The shear modulus and Debye temperature were calculated for 10 crystals that contain copper. The method is PET-OMat-S. The program is UPET.

\begin{tabular}{lrr}
\hline
crystal & shear modulus (GPa) & elastic Debye temperature (K) \\
\hline
Cu12Sn3Sb (Pmm2) & 33.9 & 268 \\
AlCu3Ag (R3m) & 35.4 & 297 \\
In3Ni2Cu (Cmmm) & 40.1 & 283 \\
Li2CuMo2O8 (P-1) & 41.5 & 447 \\
ScInCu2 (Heusler) & 46.2 & 330 \\
Co2CuAg (P3m1) & 52.7 & 339 \\
Co7Cu (Cmm2) & 83.6 & 455 \\
Co2NiCu2Ru3 (C222) & 88.8 & 424 \\
Mn2NiCu (R3m) & 90.7 & 480 \\
TaCoCuIr (Pmmm) & 108.4 & 373 \\
\hline
\end{tabular}

The shear modulus and the Debye temperature tend to rise together. A higher shear modulus mostly goes with a higher Debye temperature. TaCoCuIr is an exception. Its shear modulus is higher than that of Co7Cu (108.4 GPa against 83.6 GPa). But its Debye temperature is lower: 373 K against 455 K.

The shear modulus ranges from 33.9 GPa for Cu12Sn3Sb to 108.4 GPa for TaCoCuIr. Split the table into the 4 crystals that contain cobalt and the rest. The mean shear modulus is 83.4 GPa for the first group and 48.0 GPa for the second.